Debye temperature, bulk modulus and volume per atom across a set of crystals of space group Cm

For 16 crystals of space group Cm, the table gives the Debye temperature, bulk modulus and volume per atom obtained from MACE-MPA-0 calculations in MACE. From the formula alone follows the mean atomic mass, which is therefore not a calculated quantity.

```
crystal        elastic Debye temperature (K)  bulk modulus (GPa)  volume per atom (Å³)  mean atomic mass (u)
Na2Mg2SbP                             245.74                26.8                29.233                  41.2
Cd2Hg3Te3Se2                          146.83                35.8                34.308                 136.7
In5Sb2P3                              220.67                53.0                29.997                  91.1
Lu3AlO6                               343.05                74.4                13.529                  64.8
Al4B2O                                478.03                77.4                14.694                  20.8
Mg2Zn3O5                              459.03               124.3                12.326                  32.5
Zr2Hf4P5C                             400.13               137.8                16.938                  88.6
LuAlGa2O6                             474.41               140.7                11.745                  43.7
Mg5ZnAl3GaO12                         543.39               151.9                11.043                  24.1
Mg3Al2SnO8                            627.95               160.9                11.049                  26.7
HfTiTa2Si8                            507.36               167.9                14.905                  67.7
YSc4AlN6                              764.56               169.4                11.671                  31.6
Ta3WSi4Ge4                            445.38               175.4                15.185                  94.1
Co5Cu                                 450.75               179.4                11.074                  59.7
ZrHfTi2N4                             598.03               248.5                10.888                  52.7
WMo2Si5Ge                             647.48               249.5                13.819                  65.4
```

Crystals with a higher Debye temperature mostly have a higher bulk modulus as well. Compare Mg5ZnAl3GaO12 and Co5Cu. Although the Debye temperature of Mg5ZnAl3GaO12 is higher (543.39 K against 450.75 K), its bulk modulus (151.9 GPa) is lower than the 179.4 GPa of Co5Cu. Among these crystals, YSc4AlN6 has the highest Debye temperature, at 764.56 K, while Cd2Hg3Te3Se2 has the lowest, at 146.83 K.